**Calculated maximum atomic spin moment and density of states near the Fermi level of manganese-doped crystals**

The following table gives the calculated maximum atomic spin moment and density of states near the Fermi level for each of 7 manganese-doped crystals. All values were obtained with LDA in SIESTA 5.4.2. All structures entered the calculations in the form obtained from an earlier relaxation with r2SCAN.

\begin{tabular}{lrrrr}
\hline
crystal & crystal structure & defect & max. spin moment of an atom (μB) & DOS within 0.4 eV of the Fermi level (states/eV per atom) \\
\hline
TaSiAs & P4/nmm & Mn-doped, cell of 24 atoms & 2.4 & 0.278 \\
CuAu & P4/mmm & Mn-doped, cell of 32 atoms & 3.8 & 0.303 \\
Mg6GaCu & Amm2 & Mn-doped, cell of 32 atoms & 3.6 & 0.375 \\
Rh3Pb2Se2 & R-3m & Mn-doped, cell of 28 atoms & 4.5 & 0.450 \\
IrO2 & P4\_2/mnm & Mn-doped, cell of 24 atoms & 2.2 & 0.490 \\
Ti2NbSi2 & P4/mbm & Mn-doped, cell of 30 atoms & 2.0 & 0.549 \\
TiCr2 & cubic Laves & Mn-doped, cell of 24 atoms & 1.9 & 0.815 \\
\hline
\end{tabular}

The highest density of states near the Fermi level in the table belongs to Mn-doped TiCr2 (0.815 states/eV per atom), the lowest to Mn-doped TaSiAs (0.278 states/eV per atom). The maximum atomic spin moment and the density of states near the Fermi level tend to move in opposite directions: where the maximum atomic spin moment is larger, the density of states near the Fermi level is mostly lower. Consider, as a counterexample, Mn-doped Rh3Pb2Se2 and Mn-doped TaSiAs. The maximum atomic spin moment is 4.5 μB for Mn-doped Rh3Pb2Se2 and 2.4 μB for Mn-doped TaSiAs, whereas the density of states near the Fermi level is 0.450 states/eV per atom and 0.278 states/eV per atom, so the density of states near the Fermi level of Mn-doped Rh3Pb2Se2 is higher despite its larger maximum atomic spin moment.